### Calculated density of states near the Fermi level, distance to the site's neighbours and change in volume per atom of point defects in crystals that contain silicon

In the table that follows, 8 point defects in crystals that contain silicon are listed together with their density of states near the Fermi level, distance to the site's neighbours and change in volume per atom, as calculated with PBEsol in the unnamed code.

| crystal | crystal structure | defect | DOS within 0.4 eV of the Fermi level (states/eV per atom) | mean distance to neighbours (Å) | change in volume (%) |
|---|---|---|---|---|---|
| Si3C | R3m | 11.1% B | 0.2 | 2.02 | 1.555 |
| AgIrSi2 | Pmn2_1 | 12.5% Co | 0.4 | 2.61 | −1.095 |
| HfNiSi2 | Pmn2_1 | 12.5% Al | 0.4 | 2.57 | 1.522 |
| Ti2SiGe | Pmmm | 12.5% Ga | 0.6 | 2.78 | 0.280 |
| NiSi2 | fluorite | Cu-doped, cell of 24 atoms | 0.3 | 2.39 | 1.607 |
| TiSi2 | Fddd | Ge-doped, cell of 36 atoms | 0.4 | 2.68 | 0.514 |
| Ta5Si3 | I4/mcm | Ge-doped, cell of 32 atoms | 0.3 | 2.78 | 0.326 |
| Si4Sn3 | R3m | 4.17% Al | 0.2 | 2.55 | 0.574 |

The change in volume per atom and the distance to the site's neighbours are broadly related in the opposite sense, a larger change in volume per atom usually going with a smaller distance to the site's neighbours. The tendency does not hold for Ge-doped Ta5Si3 and AgIrSi2 with 12.5% Co. Here Ge-doped Ta5Si3 has the larger change in volume per atom (0.326 %, against −1.095 % for AgIrSi2 with 12.5% Co), but its distance to the site's neighbours, 2.78 Å, is larger than the 2.61 Å found for AgIrSi2 with 12.5% Co.